Computed ionisation energy, band gap and electron affinity for a set of films that contain zirconium

What follows is a table of ionisation energy, band gap and electron affinity for 6 films that contain zirconium, computed with VASP 6.6.1 at the TPSS level. The crystal structures used here had already been relaxed with PBEsol before these calculations were run.

\begin{tabular}{lrrrrr}
\hline
crystal & crystal structure & film & ionisation energy (eV) & band gap (eV) & electron affinity (eV) \\
\hline
Zr2SO3(100) & – & 10 Å, S at the surface & 6.66 & 1.529 & 5.132 \\
Zr2SeO3(100) & – & 10 Å, Se at the surface & 5.76 & 0.780 & 4.985 \\
ZrTiO4(100) & Pmma & 7.8 Å & 6.68 & 2.522 & 4.154 \\
ZrHfO4(110) & I4\_1/a & 5.4 Å & 5.23 & 3.012 & 2.213 \\
ZrO2(100) & P4\_2/nmc & 7.2 Å & 5.84 & 3.645 & 2.198 \\
BaSrZr2O6(100) & I-42m & 5.8 Å & 5.07 & 3.900 & 1.166 \\
\hline
\end{tabular}

Looking at the electron affinity and the band gap side by side, one tends to fall as the other rises: a larger electron affinity mostly comes with a smaller band gap. An example that runs the other way is Zr2SO3(100), whose electron affinity of 5.132 eV is larger than the 4.985 eV of Zr2SeO3(100), while its band gap, 1.529 eV, is larger than the 0.780 eV found for Zr2SeO3(100). The electron affinity is largest for Zr2SO3(100), with 5.132 eV, and smallest for BaSrZr2O6(100), with 1.166 eV.